# Calculated degree of spin polarisation near the Fermi level and net spin moment per atom of crystals that contain cobalt

The table collects LDA (VWN) results from FLEUR for the degree of spin polarisation near the Fermi level and net spin moment per atom of 20 crystals that contain cobalt. A relaxation with PBE provides the crystal structures used here. The mean atomic mass is fixed by the formula and needs no calculation.

| crystal | structure | mean atomic mass (u) | degree of spin polarisation (%) | net moment per atom (μB) |
|---|---|---|---|---|
| AlCo | R-3m | 42.96 | 40 | 0.614 |
| CoCu3 | P4/mmm | 62.39 | 62 | 0.350 |
| Co5Pd | P-6m2 | 66.85 | 63 | 1.423 |
| Co2Ag | CdI2 type | 75.25 | 55 | 1.103 |
| Co2NiCu | P-6m2 | 60.03 | 66 | 0.990 |
| Al2CoCu2 | R3m | 48.00 | 36 | 0.156 |
| CoNiPd2 | P4/mmm | 82.62 | 80 | 0.827 |
| MnFe2CoNi2 | P2/m | 57.16 | 44 | 1.940 |
| TiAlCoMo | F-43m | 57.43 | 6 | 0.576 |
| CoPd3 | Cu3Au type | 94.55 | 64 | 0.772 |
| Fe3Co | P4/mmm | 56.62 | 4 | 2.284 |
| FeCoNiPt | Pmmm | 92.14 | 50 | 1.365 |
| Fe2CoNi4Pd | C2/m | 63.98 | 60 | 1.272 |
| FeCo2Pd | P4mm | 70.03 | 61 | 1.603 |
| FeCo | CsCl type | 57.39 | 60 | 2.238 |
| LaMnCo | Imma | 84.26 | 8 | 1.016 |
| Co2Cu | P4/mmm | 60.47 | 81 | 1.175 |
| In3Co2Ni | P-3m1 | 86.84 | 19 | 0.254 |
| Co2AgIr | P4/mmm | 104.49 | 60 | 1.119 |
| MnGaCo2 | Heusler | 60.63 | 73 | 1.022 |

Across the table, the net spin moment per atom does not follow the degree of spin polarisation near the Fermi level in any clear way.